My calculations with WC in GPAW gave the band gaps of the 11 crystals that contain oxygen shown in the table. The atomic positions and cell shapes come from a relaxation that I had done before with r2SCAN. I did not calculate the mean atomic mass, since it can be worked out from the chemical formula alone.

```
crystal    structure  band gap (eV)  mean atomic mass (u)
SiO2          rutile           5.53                  20.0
SiO2          P3_221           5.99                  20.0
TiO2            Pnma           2.93                  26.6
Fe2O3           R-3c           0.00                  31.9
SnCO4           R-3m           1.71                  32.5
SnSiO4         P-3m1           1.86                  35.1
Y2ScCu3O6       C2/m           2.50                  42.5
Ru3WO8          P2/m           0.00                  51.3
MgW2O6         P-31m           0.00                  54.2
CsPbHCO3       P-6m2           1.12                  57.3
ZrTiPb2O6       P4mm           1.70                  64.9
```

Although the band gap of SnCO4 (1.71 eV) hardly differs from that of ZrTiPb2O6 (1.70 eV), the mean atomic mass is 32.5 u in one case and 64.9 u in the other. In general I found that a larger band gap goes together with a lower mean atomic mass, but not in every case.

I noticed at least one case that does not fit. With 2.50 eV, the band gap of Y2ScCu3O6 is larger than the 0.00 eV of Fe2O3, but the mean atomic mass of Y2ScCu3O6 is higher, at 42.5 u against 31.9 u. ZrTiPb2O6 is another exception: its band gap is larger than that of Ru3WO8 (1.70 eV against 0.00 eV), but its mean atomic mass is higher (64.9 u against 51.3 u). The 3 crystals that contain silicon have a mean band gap of 4.46 eV, while the others have a mean of 1.25 eV.